**Table of net spin moment per atom and density of states near the Fermi level for films that contain chromium**

Below are 7 films that contain chromium with their net spin moment per atom and density of states near the Fermi level. The values come from calculations with PBE, run in Quantum ESPRESSO 7.5. The geometries used here were relaxed with another method, PBEsol.

\begin{tabular}{lrrrr}
\hline
crystal & crystal structure & film & net moment per atom (μB) & DOS within 0.2 eV of the Fermi level (states/eV per atom) \\
\hline
CrB2(11-20) & P6/mmm & 7.4 Å & 0.13 & 0.6 \\
CrO2(100) & – & 9 Å, O at the surface & 0.67 & 0.4 \\
MnCrAs2(010) & – & 12 Å, Cr at the surface & 0.95 & 0.7 \\
Ti3Cr2N5(11-20) & – & 7 Å, Cr at the surface & 0.38 & 0.4 \\
Cr3SbP2(100) & – & 8 Å, Sb at the surface & 0.12 & 1.1 \\
Mn2CrMoAs4(010) & – & 12 Å, Mo at the surface & 0.68 & 0.8 \\
NbCrSi4(0001) & – & 9 Å, Cr at the surface & 0.40 & 0.6 \\
\hline
\end{tabular}

In this table, the density of states near the Fermi level does not follow the net spin moment per atom in any clear way.